Below are the effective electron mass and minimum direct gap of 7 crystals of three elements. All values come from calculations with r2SCAN in GPAW 26.7.0. Relaxation of the crystal structures had been done beforehand with PBE+D3(BJ).

| crystal | structure | electron mass (mₑ) | minimum direct gap (eV) |
|---|---|---|---|
| YIO | P4/nmm | 1.618 | 4.184 |
| LiAlBr4 | Cmmm | 0.360 | 3.046 |
| MgGeO3 | P4mm | 0.258 | 3.035 |
| BiIO | P4/nmm | 0.319 | 2.185 |
| ZnSnO2 | P4mm | 0.528 | 2.049 |
| HfSeS | P3m1 | 0.536 | 1.884 |
| WSeS | P-3m1 | 0.496 | 1.839 |

For these crystals, knowing the effective electron mass says little about the minimum direct gap. At 1.618 mₑ, the effective electron mass of YIO is the largest in the set. That of MgGeO3, 0.258 mₑ, is the smallest.